Films with (010) faces: ionisation energy, electron affinity and minimum direct gap

In this exercise we examine 15 films with (010) faces. The table reports their ionisation energy, electron affinity and minimum direct gap, each calculated with LDA as implemented in VASP. The crystal structures used here had previously been relaxed with r2SCAN.

| crystal | crystal structure | film | ionisation energy (eV) | electron affinity (eV) | minimum direct gap (eV) |
|---|---|---|---|---|---|
| Al2Ga3InSb6(010) | Cm | 19.7 Å | 4.8 | 4.38 | 0.4 |
| RbK2Cl3(010) | Immm | 12.7 Å | 6.3 | 1.67 | 4.7 |
| InAgS2(010) | Pna2_1 | 4.1 Å | 6.2 | 4.28 | 2.1 |
| V2O5(010) | Pmmn | 5.8 Å | 6.9 | 5.52 | 1.8 |
| TlAgTe(010) | Pnma | 9.7 Å | 4.8 | 3.87 | 0.9 |
| Ge2BiSbTe5(010) | Cm | 12.1 Å | 4.9 | 4.26 | 0.7 |
| NaCdSb(010) | Pnma | 7.1 Å | 4.4 | 3.98 | 0.5 |
| Na3In2CoO6(010) | C2/m | 4.7 Å | 3.8 | 3.57 | 0.4 |
| HgP4(010) | P2_1/c | 15.6 Å | 5.1 | 4.69 | 0.5 |
| Ag2S3(010) | Fdd2 | 12.3 Å | 5.5 | 4.27 | 1.4 |
| Cd2TeSe(010) | Pmn2_1 | 8.9 Å | 5.7 | 4.48 | 1.2 |
| TlAgSe(010) | Pnma | 11.5 Å | 5.1 | 4.14 | 1.0 |
| PbF2(010) | Pnma | 9.6 Å | 6.4 | 2.24 | 4.2 |
| CaH2(010) | Pnma | 3.5 Å | 5.6 | 2.36 | 3.4 |
| Y2Si2O7(010) | P2_1/c | 5.4 Å | 6.4 | 2.87 | 3.6 |

In most cases, the crystals whose minimum direct gap is larger are also those whose ionisation energy is higher. One exception is RbK2Cl3(010). Its minimum direct gap of 4.7 eV exceeds the 1.8 eV of V2O5(010), while its ionisation energy, at 6.3 eV, is lower than that of V2O5(010), at 6.9 eV. TlAgTe(010) and HgP4(010) provide another counterexample. With 0.9 eV against 0.5 eV, TlAgTe(010) has the larger minimum direct gap of the two, but its ionisation energy, 4.8 eV, is lower than the value of 5.1 eV for HgP4(010). Of the crystals in the table, V2O5(010) has the highest ionisation energy, at 6.9 eV, and Na3In2CoO6(010) the lowest, at 3.8 eV. For the 3 crystals that contain antimony, the mean ionisation energy amounts to 4.7 eV, compared with 5.7 eV for the remainder of the table.